Change in volume per atom, distance to the site's neighbours and substitution energy of point defects in crystals that contain nitrogen

The table below lists the change in volume per atom, distance to the site's neighbours and substitution energy of 9 point defects in crystals that contain nitrogen, all calculated with MACE-MPA-0 in MACE.

```
crystal	crystal structure	defect	change in volume (%)	mean distance to neighbours (Å)	substitution energy (eV)
Si2GeN4	Cc	C-doped, cell of 28 atoms	1.18	1.8362	2.3
Si3N4	I-43d	Ga-doped, cell of 28 atoms	1.66	1.9082	2.5
Si3Ge3N8	P-6	S-doped, cell of 28 atoms	3.22	2.1881	2.4
Sc5InN6	P-3m1	Sn-doped, cell of 48 atoms	-0.34	2.2442	0.5
MoN	P6_3mc	Zr-doped, cell of 32 atoms	2.15	2.2447	-1.2
Zr4HfN5	Immm	C-doped, cell of 30 atoms	0.33	2.2797	1.2
YScAl2N4	P2/m	Mg-doped, cell of 32 atoms	-0.18	2.2878	1.9
Ti3InN4	Pm-3m	O-doped, cell of 32 atoms	0.86	2.3497	-1.9
AcN	wurtzite	O-doped, cell of 48 atoms	-1.29	2.5570	-3.8
```

As a rule, the substitution energy falls as the distance to the site's neighbours rises in this table. Not every pair fits. With a distance to the site's neighbours of 2.2878 Å, Mg-doped YScAl2N4 is ahead of Sn-doped Sc5InN6 at 2.2442 Å, but its substitution energy of 1.9 eV is higher than the 0.5 eV of Sn-doped Sc5InN6. Split the table in two. The 3 crystals that contain silicon average 2.4 eV in substitution energy, the remainder -0.5 eV. Looking at substitution energy alone, Ga-doped Si3N4 leads with 2.5 eV, and O-doped AcN trails with -3.8 eV.